Crystals of four elements, band gaps

We calculated band gaps for 9 crystals of four elements with PBEsol+D3, running PySCF 2.15.1. The values follow. Structures come from an earlier relaxation with PBE. Unlike the other columns, mean atomic mass is taken from the formula, not calculated. PBEsol+D3 usually gives band gaps below the measured values. These calculations do not show whether all of these crystals can be made, and some exist only on paper.

| crystal | structure | mean atomic mass (u) | band gap (eV) |
|---|---|---|---|
| Cs2NaInF6 | Fm-3m | 51.76 | 5.120 |
| CdSbS2Cl | Pnma | 66.75 | 1.509 |
| Al3Ga3Sb2As4 | Pm | 69.44 | 0.000 |
| Ga3InAs3N | Pmm2 | 70.35 | 0.000 |
| Ga3InSbAs3 | Pmm2 | 83.81 | 0.000 |
| HgSbS2Cl | Pnma | 84.38 | 0.908 |
| K4AgAuSb2 | C2/m | 88.09 | 0.988 |
| Cs5AgSeS2 | Cm | 101.72 | 0.800 |
| Cs5AgSe2S | Cm | 106.94 | 0.820 |

Knowing the band gap of a crystal here says little about its mean atomic mass. For the 3 crystals that contain gallium, the band gap averages 0.000 eV. The remaining crystals average 1.691 eV.